# Estimated Vickers hardness and Debye temperature of crystals that contain indium

For 17 crystals that contain indium, we calculated the estimated Vickers hardness and Debye temperature. The calculations used PET-OMat-S and were carried out in UPET.

```
crystal      structure  estimated Vickers hardness (GPa)  elastic Debye temperature (K)
GaIn2Sb3          P3m1                               2.8                            191
In3SbAs2          Imm2                               3.3                            213
GaIn3Sb2As2       Pmm2                               3.3                            214
In4Sb2AsP           Pm                               3.5                            220
In4SbAsP2           Pm                               3.8                            240
In4As3P           P3m1                               4.0                            244
In4As2PN            P1                               4.3                            260
In4As2PN            Cm                               4.4                            263
AlGaInAs3         Imm2                               4.9                            295
Ga2InSbP2        I-4m2                               5.0                            298
Ga3In4AsP6          Cm                               5.4                            322
AlGaIn2AsP3       Pmm2                               5.4                            333
In2BP3           I-4m2                               5.8                            354
Ga2InP3         P6_3mc                               6.0                            357
AlGaInP3          Pmm2                               6.2                            387
GaIn5N6           P31m                               9.3                            408
Al2InB5N8        I-4m2                              19.7                            912
```

The Debye temperature is highest for Al2InB5N8 (912 K) and lowest for GaIn2Sb3 (191 K). In most cases, the crystals with the higher Debye temperature also show the higher estimated Vickers hardness. Crystals that contain aluminium number 4 here. They have a mean Debye temperature of 482 K, while the others have one of 276 K.